Using SevenNet, the volume per atom and density of 20 crystals of space group R3m that contain tellurium were calculated with SevenNet-l3i5. The results are set out in the table below. The mean atomic mass follows from the formula of each crystal and is not among the calculated results.

```
crystal      mean atomic mass (u)  volume per atom (Å³)  density (g/cm³)
Zn3BeTeS3                      54                21.045              4.2
Mg2TeSe                        64                30.566              3.5
Li3NbTe3S                      66                32.684              3.4
Zn5Te2Se2S                     77                25.331              5.1
MgZn4Te2Se3                    78                26.820              4.8
LiGaTe2                        83                31.111              4.4
Mg4CdTe5                       85                34.986              4.0
Zn4CdTe2Se3                    87                27.159              5.3
Zn5Te4S                        87                27.716              5.2
In2TeC                         92                25.228              6.1
Be2Cd3Te5                      99                30.956              5.3
Mg2Cd3Te5                     102                35.696              4.8
MgHgTeSe                      108                32.242              5.6
ZnCdTe2                       108                32.907              5.5
CuSbTe2                       110                32.118              5.7
Cd5Te4S                       110                34.262              5.4
ZrSnTe3                       119                37.536              5.2
HgZnTe2                       130                33.096              6.5
HgCdTe2                       142                36.698              6.4
Hg5Te4S                       155                34.940              7.3
```

Looking down the column for density, we find the highest value for Hg5Te4S (7.3 g/cm³) and the lowest for Li3NbTe3S (3.4 g/cm³). Crystals with a higher mean atomic mass mostly have a higher density as well. Not every pair fits, however. For ZrSnTe3 and In2TeC the mean atomic mass is 119 u and 92 u, and the density is 5.2 g/cm³ and 6.1 g/cm³, so the higher mean atomic mass here goes with the lower density. ZrSnTe3 falls below In2TeC in density despite its heavier atoms, because its volume per atom of 37.536 Å³ exceeds that of In2TeC, 25.228 Å³, and density is the ratio of mean atomic mass to volume per atom. Along Zn5Te4S 5.2 g/cm³, Cd5Te4S 5.4 g/cm³, Hg5Te4S 7.3 g/cm³, where one element moves down its group while the rest stay the same, the density increases step by step. Among the crystals listed, 4 contain mercury. Their density averages 6.5 g/cm³, compared with 4.9 g/cm³ for the others.